## Electronic permittivity and minimum direct gap across crystals that contain oxygen

We now look at 6 crystals that contain oxygen. Their electronic permittivity and minimum direct gap, as given below, come from SG4 calculations carried out in VASP 6.6.1. The crystal structures were not relaxed with the same method. That step had already been done with r2SCAN. Unlike the other columns, the mean atomic mass needs no calculation of the crystal. The formula fixes it.

```
crystal	structure	electronic relative permittivity	minimum direct gap (eV)	mean atomic mass (u)
SrTiO3	R3c	6.16	2.0	36.7
HfGeN2O	Cc	4.12	3.5	59.0
Nb2O5	C2/m	5.11	2.9	38.0
CaTiO3	R3c	5.80	2.9	27.2
MgTiO3	R3c	5.12	3.6	24.0
CdTiO3	R3c	6.36	2.5	41.7
```

The minimum direct gap ranges from 2.0 eV for SrTiO3 up to 3.6 eV for MgTiO3. Crystals with a larger minimum direct gap mostly have a lower electronic permittivity, although this is a tendency rather than a strict rule. Not every pair follows this. Although MgTiO3 has a larger minimum direct gap than HfGeN2O (3.6 eV against 3.5 eV), its electronic permittivity is higher (5.12 against 4.12). For MgTiO3 3.6 eV, CaTiO3 2.9 eV, SrTiO3 2.0 eV, which differ only in one element from the same group, the minimum direct gap decreases from each crystal to the next.